**Density, maximum zone-centre phonon frequency without LO shift and elastic constant C11 for a set of crystals of three elements**

For 10 crystals of three elements, the density, maximum zone-centre phonon frequency without LO shift and elastic constant C11 below were computed with MACE-MPA-0 using MACE.

```
crystal	density (g/cm³)	max. phonon at Γ, no LO shift (cm⁻¹)	C11 (GPa)
Rh6WMo (P-6m2)	12.991	226.84	551
RuMoN2 (P-3m1)	9.501	473.30	451
GaNi2Ru (Heusler)	9.498	185.82	161
Fe6CoNi (P4/mmm)	7.987	267.27	343
Ba3Au2O6 (I4/mmm)	7.751	514.69	126
Al2Ni3Cu (P-6m2)	6.820	367.54	287
AlInO3 (R-3)	5.832	652.01	326
MgPbS2 (R-3m)	5.490	258.87	93
Sc2TlP3 (P-6m2)	5.113	297.33	118
Mg6CuS7 (R-3m)	2.938	393.34	91
```

The highest elastic constant C11 belongs to Rh6WMo (551 GPa), the lowest to Mg6CuS7 (91 GPa). In most pairs of crystals, the one with the higher elastic constant C11 also has the higher density. Compare AlInO3 and GaNi2Ru: the elastic constant C11 is 326 GPa against 161 GPa, so higher for AlInO3, but the density of AlInO3, 5.832 g/cm³, is lower than the 9.498 g/cm³ of GaNi2Ru.